# Memo on densities of crystals of two elements

The table below lists the densities of 15 crystals of two elements, which I calculated with PBEsol in GPAW. The column with the mean atomic mass comes from the formula alone.

| crystal | structure | density (g/cm³) | mean atomic mass (u) |
|---|---|---|---|
| Re3B | Cmcm | 19.4 | 142 |
| HfSn | Pnma | 11.3 | 149 |
| TaAs2 | P6_222 | 11.1 | 110 |
| TaTe2 | C2/m | 9.5 | 145 |
| LaAg2 | cubic Laves | 8.9 | 118 |
| AlMo | P2/m | 6.7 | 61 |
| CuTe | P6_3/mmc | 6.6 | 96 |
| AlCo | NiAs type | 6.0 | 43 |
| Sb2O3 | Pccn | 5.9 | 58 |
| SnSe2 | rutile | 5.6 | 92 |
| SnF2 | P2_12_12_1 | 5.0 | 52 |
| Cs3As | P6_3/mmc | 4.4 | 118 |
| Si3Sn | Pmn2_1 | 3.6 | 51 |
| SrMg2 | P6_3/mmc | 2.5 | 45 |
| TiO2 | Fd-3m | 1.8 | 27 |

Of all entries, Re3B shows the highest density (19.4 g/cm³), while TiO2 shows the lowest density (1.8 g/cm³). In general, a higher density goes with a higher mean atomic mass in this set, with some exceptions. Not every crystal fits. Compared with Cs3As, AlMo has a higher density (6.7 g/cm³ versus 4.4 g/cm³) but a lower mean atomic mass (61 u versus 118 u). The lower density of Cs3As comes from the space its atoms occupy. Its volume per atom is 44.892 Å³, compared with 15.221 Å³ for AlMo, and that outweighs the heavier atoms.